## Transverse speed of sound and longitudinal speed of sound of crystals of three elements

For 14 crystals of three elements, the table gives the transverse speed of sound and longitudinal speed of sound as calculated with PET-OMat-S in UPET 0.3.1. The mean atomic mass needs no calculation, since the formula fixes it.

| crystal | transverse speed of sound (km/s) | mean atomic mass (u) | longitudinal speed of sound (km/s) |
|---|---|---|---|
| AgGaS2 (P-4m2) | 2.231 | 60.43 | 4.5 |
| Sc5GaN6 (C2/m) | 5.208 | 31.55 | 8.8 |
| TiVSi4 (P2_1/m) | 4.476 | 35.19 | 7.7 |
| Li3VS4 (P-43m) | 1.870 | 25.00 | 3.5 |
| MnFeB (Ima2) | 4.164 | 40.53 | 6.7 |
| Fe2Co5Ni (P4/mmm) | 2.609 | 58.13 | 5.3 |
| NiPtIr2 (P3m1) | 2.204 | 159.55 | 4.6 |
| Mg2TeS (R3m) | 2.110 | 52.07 | 4.4 |
| Co7W3Mo3 (R3m) | 3.071 | 96.30 | 5.6 |
| MnCdSe2 (Cm) | 1.619 | 81.32 | 3.6 |
| HfWN2 (P-6) | 3.300 | 97.59 | 5.9 |
| Co2PtSi6 (P-3m1) | 2.810 | 53.50 | 5.8 |
| MnCo4Ni3 (P-4m2) | 3.179 | 58.34 | 5.7 |
| PtWMo2 (P4/mmm) | 2.504 | 142.71 | 5.0 |

Of all crystals in the table, Sc5GaN6 has the highest longitudinal speed of sound (8.8 km/s) and Li3VS4 the lowest (3.5 km/s). In most cases, a higher longitudinal speed of sound goes together with a higher transverse speed of sound. The tendency does not hold for NiPtIr2 and AgGaS2. With 4.6 km/s against 4.5 km/s, NiPtIr2 has the higher longitudinal speed of sound, yet its transverse speed of sound (2.204 km/s) is lower than that of AgGaS2 (2.231 km/s). A mean longitudinal speed of sound of 4.1 km/s holds for the 3 crystals that contain sulfur, against 5.9 km/s for the remaining ones.